## A survey of electron affinity, minimum direct gap and ionisation energy in films that contain arsenic

All entries in the table below, the electron affinity, minimum direct gap and ionisation energy of 9 films that contain arsenic, are results of calculations with LDA performed in CP2K 2026.2. The geometries used here come from an earlier relaxation with PBE.

```
crystal               crystal structure                    film  electron affinity (eV)  minimum direct gap (eV)  ionisation energy (eV)
Al2Ga3As5(100)                     Imm2                   6.1 Å                     4.9                    0.597                   5.228
Al3In3Sb2AsP3(10-10)               P31m                   6.3 Å                     4.8                    0.889                   5.292
In2AsP(110)                           –  8 Å, As at the surface                     4.1                    0.960                   5.032
Al4As3P(010)                         Cm                  10.0 Å                     4.6                    1.119                   5.485
GaAlAs2(100)                         C2                   8.1 Å                     4.1                    1.167                   5.238
Al2AsP(11-20)                       R3m                   7.9 Å                     4.4                    1.466                   5.635
Ga5As4P(11-20)                      R3m                   4.0 Å                     3.9                    1.779                   5.389
Ga5As3P2(11-20)                     R3m                   4.0 Å                     3.9                    1.820                   5.477
Al4GaAsP4(010)                       Cm                   3.9 Å                     3.9                    2.184                   6.013
```

Averaged over the 6 crystals that contain aluminium, the electron affinity is 4.5 eV, compared with 4.0 eV for the remaining ones. As a rule, crystals with a larger electron affinity tend to have a smaller minimum direct gap, though the tendency is not strict. Compare Al2AsP(11-20) with In2AsP(110). Although Al2AsP(11-20) has the larger electron affinity (4.4 eV versus 4.1 eV), its minimum direct gap of 1.466 eV is larger than that of In2AsP(110), which is 0.960 eV.